### Phonon-limited electron mobility at 300 K, melting point and entropy at 298 K across a set of crystals with the zinc-blende structure

The entries of the following table give the phonon-limited electron mobility at 300 K, melting point and entropy at 298 K of 7 crystals with the zinc-blende structure, as computed with r2SCAN in VASP 6.6.1. Mobilities combine HSE06 bands (VASP) with GGA electron–phonon couplings (Quantum ESPRESSO). Melting points come from a machine-learned potential, with a correction to r2SCAN.

\begin{tabular}{lrrr}
\hline
crystal & electron mobility at 300 K (cm²/(V s)) & melting point (K) & entropy at 298 K (J/(K·mol of atoms)) \\
\hline
GaP & 289 & 1741 & 25.44 \\
AlAs & 479 & 1951 & 26.52 \\
InP & 3931 & 1346 & 31.67 \\
GaAs & 9341 & 1524 & 32.13 \\
MgTe & 436 & 1486 & 37.62 \\
GaSb & 48487 & 1082 & 37.78 \\
CdTe & 1179 & 1275 & 47.60 \\
\hline
\end{tabular}

The two ends of the range in entropy at 298 K are marked by CdTe, with 47.60 J/(K·mol of atoms), and by GaP, with 25.44 J/(K·mol of atoms). Sorting the crystals by melting point reveals a general tendency for the entropy at 298 K to be lower where the melting point is higher. Comparing AlAs with GaP shows a departure from the tendency: AlAs has the higher melting point (1951 K versus 1741 K) but the higher entropy at 298 K (26.52 J/(K·mol of atoms) versus 25.44 J/(K·mol of atoms)). For GaP 25.44 J/(K·mol of atoms), GaAs 32.13 J/(K·mol of atoms), GaSb 37.78 J/(K·mol of atoms), each step down the group of the varying element raises the entropy at 298 K.